# Table of transverse speed of sound and maximum atomic spin moment for crystals of three elements

For 6 crystals of three elements, the table gives the transverse speed of sound and maximum atomic spin moment. The values come from calculations with HSE06, carried out in the unnamed plane-wave code.

\begin{tabular}{lrrr}
\hline
crystal & structure & transverse speed of sound (km/s) & max. spin moment of an atom (μB) \\
\hline
CoPtBr6 & R-3 & 1.75 & 2.7 \\
CoPtH6 & R-3 & 2.03 & 1.0 \\
GaFeCo2 & Heusler & 2.78 & 3.2 \\
CaMnF6 & Fm-3m & 3.12 & 2.6 \\
FeCo2Ge & Heusler & 3.47 & 3.3 \\
TiAl10W & P312 & 4.13 & 0.9 \\
\hline
\end{tabular}

The maximum atomic spin moment and the transverse speed of sound show no clear relation in this table. Among these crystals, TiAl10W reaches the highest transverse speed of sound. The crystal with the lowest transverse speed of sound is CoPtBr6.